Crystals of space group P31m: density, mean nearest-neighbour distance and band gap

Each row is one of 13 crystals of space group P31m. The columns hold density, mean nearest-neighbour distance and band gap. The values come from PBEsol calculations run in GPAW.

```
crystal	density (g/cm³)	mean nearest-neighbour distance (Å)	band gap (eV)
Mg5ZnS6	2.4	2.394	3.09
Si5SnC6	4.1	1.908	2.30
Al6SeC3S2	3.0	2.049	1.57
Li3Al2GaO6	3.2	1.801	1.22
Zn6Cd6TeSe2S9	4.9	2.394	0.95
Pb6Te3SeS2	6.5	2.911	0.91
Li3AlGa2O6	3.6	1.821	0.83
B6P5N	3.1	1.793	0.75
Al6Sb3As2P	3.9	2.481	0.32
NiBi2	11.3	2.638	0.00
Nb5SiC6	6.3	2.027	0.00
Hg6Te3SeS2	7.8	2.638	0.00
TiMoC	7.0	2.094	0.00
```

The density ranges from 2.4 g/cm³ for Mg5ZnS6 to 11.3 g/cm³ for NiBi2. Crystals with a higher density mostly have a smaller band gap. Compare Si5SnC6 with B6P5N. The density of Si5SnC6, 4.1 g/cm³, is higher than the 3.1 g/cm³ of B6P5N. The band gap of Si5SnC6, 2.30 eV, is larger than the 0.75 eV of B6P5N. This goes against the tendency. A further case runs against the tendency. For Pb6Te3SeS2, the density is 6.5 g/cm³, and for Al6Sb3As2P it is 3.9 g/cm³. The band gap of Pb6Te3SeS2 is larger, at 0.91 eV compared to 0.32 eV for Al6Sb3As2P.

Whether all of these crystals can be made is not shown by these calculations. Some have never been made.